**Table of elastic constant C13, elastic constant C33 and volume per atom for crystals that contain zinc**

Using GPAW 26.7.0 with r2SCAN, I obtained elastic constant C13, elastic constant C33 and volume per atom for 6 crystals that contain zinc. These are listed in the table.

| crystal | structure | C13 (GPa) | C33 (GPa) | volume per atom (Å³) |
|---|---|---|---|---|
| Zn2InCuS4 | I-42m | 64.4 | 102 | 20.33 |
| Zn2Hg2SeS3 | P3m1 | 43.9 | 126 | 23.43 |
| ZnTe | P6_422 | 37.1 | 98 | 25.67 |
| ZnCu2SiS4 | I-4 | 71.5 | 119 | 18.00 |
| Zn2CdTe3 | P3m1 | 27.9 | 88 | 30.46 |
| Zn2AlAgS4 | I-42m | 64.8 | 98 | 20.34 |

I find the largest volume per atom for Zn2CdTe3 (30.46 Å³) and the smallest for ZnCu2SiS4 (18.00 Å³). In most cases a larger volume per atom goes along with a lower elastic constant C13. Zn2AlAgS4 and Zn2InCuS4 are an exception. Zn2AlAgS4 has the larger volume per atom (20.34 Å³ against 20.33 Å³). Yet its elastic constant C13 is higher, at 64.8 GPa against 64.4 GPa.